Table of maximum atomic spin moments for crystals that contain iron

The following table summarises maximum atomic spin moments for 9 crystals that contain iron. The values were computed in the unnamed plane-wave code at the r2SCAN level. The mean atomic mass is not a result of the calculations but follows from the formula.

```
crystal,structure,max. spin moment of an atom (μB),mean atomic mass (u)
FeGe2,P4/mmm,2.024,67
InFe6Pb5,Imm2,2.843,124
FeTe,NiAs type,2.882,92
Fe4C,Pm-3m,3.200,47
SrFeO3,cubic perovskite,3.301,38
FeF2,P4_2/mnm,3.392,31
La2AlFeO6,Fm-3m,3.903,46
NaFeO2,C2/m,3.907,28
RbFeF4,P4/mmm,3.945,36
```

For RbFeF4, a maximum atomic spin moment of 3.945 μB is obtained, the largest in the table. The smallest, 2.024 μB, is obtained for FeGe2. Crystals with a larger maximum atomic spin moment tend to have a lower mean atomic mass, though not without exceptions. The tendency does not hold for InFe6Pb5 compared with FeGe2. With maximum atomic spin moment values of 2.843 μB and 2.024 μB, their mean atomic masses are 124 u and 67 u, so the mean atomic mass of InFe6Pb5 is higher.